Point defects in crystals that contain palladium and their outward shift of the neighbours, maximum shift of a host atom and density of states near the Fermi level

The table lists 9 point defects in crystals that contain palladium. For each, it gives the outward shift of the neighbours, maximum shift of a host atom and density of states near the Fermi level. All values were calculated with r2SCAN in VASP.

| crystal | crystal structure | defect | mean outward shift of neighbours (Å) | max. shift of a host atom (Å) | DOS within 0.4 eV of the Fermi level (states/eV per atom) |
|---|---|---|---|---|---|
| PdF3 | R-3c | Pd vacancy, cell of 31 atoms | 0.22 | 0.237 | 0.743 |
| PdSe | NiAs type | Pd vacancy, cell of 35 atoms | −0.03 | 0.096 | 0.549 |
| PdTe | NiAs type | Pd vacancy, cell of 31 atoms | −0.01 | 0.113 | 0.514 |
| Lu2Pd2Pb | P4/mbm | Pd vacancy, cell of 29 atoms | −0.03 | 0.129 | 0.491 |
| Al2Pd3 | I4/mmm | Al vacancy, cell of 24 atoms | −0.03 | 0.069 | 0.354 |
| Zn3Pd | P-6m2 | Zn vacancy (next to 12 Zn), cell of 35 atoms | −0.04 | 0.059 | 0.323 |
| PdPtGe | P-62m | Pd vacancy, cell of 26 atoms | −0.01 | 0.127 | 0.239 |
| CoNiPdSi6 | P3m1 | Pd-on-Co antisite, cell of 36 atoms | 0.12 | 0.182 | 0.207 |
| Al3Pd2 | P-3m1 | Al-on-Pd antisite, cell of 30 atoms | 0.05 | 0.175 | 0.201 |

A larger maximum shift of a host atom mostly goes with a larger outward shift of the neighbours. The link is not strict. An exception is the Pd vacancy in Lu2Pd2Pb compared with the Pd vacancy in PdTe. Its maximum shift of a host atom is larger: 0.129 Å versus 0.113 Å. Its outward shift of the neighbours is smaller: −0.03 Å versus −0.01 Å.